Using VASP 6.6.1 and PBEsol, we calculated the maximum zone-centre phonon frequency without LO shift, lattice parameter a and density of states near the Fermi level of 15 crystals with the Heusler structure, and the table that follows lists them for each crystal.

| crystal | max. phonon at Γ, no LO shift (cm⁻¹) | a (Å) | DOS within 0.2 eV of the Fermi level (states/eV per atom) |
|---|---|---|---|
| TiAgPd2 | 199.3 | 6.2493 | 0.996 |
| V2RuMo | 250.4 | 6.0023 | 0.524 |
| MgSc2Al | 284.4 | 6.8732 | 0.660 |
| LiAl2Cu | 429.8 | 5.9876 | 0.221 |
| MgZnAg2 | 248.4 | 6.3756 | 0.259 |
| MgZn2Ag | 247.0 | 6.3183 | 0.240 |
| NiAu2Sn | 146.0 | 6.4136 | 0.573 |
| TiInRh2 | 205.2 | 6.2534 | 0.931 |
| LiHfPd2 | 381.9 | 6.2944 | 0.603 |
| Li2ZnAl | 397.1 | 6.1370 | 0.267 |
| Ni2AuSn | 199.9 | 6.1047 | 0.522 |
| CuAg2Sn | 147.6 | 6.4801 | 0.211 |
| LiZn2Ru | 411.9 | 5.9361 | 0.447 |
| TiPd2Ir | 135.2 | 6.1787 | 0.914 |
| YTlAu2 | 131.7 | 6.9571 | 0.426 |

The density of states near the Fermi level is highest for TiAgPd2, at 0.996 states/eV per atom, and lowest for CuAg2Sn, at 0.211 states/eV per atom. A plot of the maximum zone-centre phonon frequency without LO shift against the density of states near the Fermi level would show the points scattered without a clear trend.